# Debye temperature, mean nearest-neighbour distance, elastic constant C44 and density of crystals of space group P3m1

We ran PBEsol calculations in the unnamed plane-wave code for 16 crystals of space group P3m1. The table shows the resulting Debye temperature, mean nearest-neighbour distance, elastic constant C44 and density.

| crystal | elastic Debye temperature (K) | mean nearest-neighbour distance (Å) | C44 (GPa) | density (g/cm³) |
|---|---|---|---|---|
| LiCuBrCl | 191.33 | 2.3577 | 5.86 | 3.704 |
| Hg4Se3S | 147.87 | 2.6126 | 11.99 | 7.952 |
| MgHg3S4 | 182.60 | 2.5095 | 13.46 | 6.349 |
| CaZnO2 | 335.31 | 2.0356 | 19.87 | 3.967 |
| GaAlSb2 | 263.53 | 2.6527 | 22.99 | 4.897 |
| ZrCdN2 | 402.96 | 2.1754 | 23.95 | 7.062 |
| AlAgS2 | 354.26 | 2.3974 | 24.24 | 4.623 |
| Zn6TeSeS4 | 306.40 | 2.3509 | 25.48 | 4.773 |
| AlGa3In2As6 | 289.50 | 2.4791 | 27.47 | 5.164 |
| Al3SbAs2 | 339.07 | 2.4896 | 30.64 | 3.924 |
| Al6SbP5 | 450.97 | 2.3934 | 31.82 | 2.791 |
| Al3Ga3SbAs5 | 329.03 | 2.4662 | 34.01 | 4.589 |
| TaNbMo | 301.66 | 2.7539 | 78.95 | 12.234 |
| ZrWN | 452.88 | 2.1532 | 109.41 | 11.673 |
| Al2Ga3BN6 | 779.59 | 1.7819 | 110.78 | 4.948 |
| WMo7N8 | 726.84 | 2.1322 | 290.83 | 10.198 |

Where the Debye temperature is higher, the elastic constant C44 is usually higher too. ZrCdN2 and TaNbMo break the trend. With 402.96 K, the Debye temperature of ZrCdN2 is higher than the 301.66 K of TaNbMo. The elastic constant C44 of ZrCdN2 is lower, though: 23.95 GPa against 78.95 GPa. A further case is CaZnO2 against AlGa3In2As6. With 335.31 K, CaZnO2's Debye temperature is higher than the 289.50 K of AlGa3In2As6. Even so, CaZnO2's elastic constant C44 of 19.87 GPa is lower than the 27.47 GPa of AlGa3In2As6.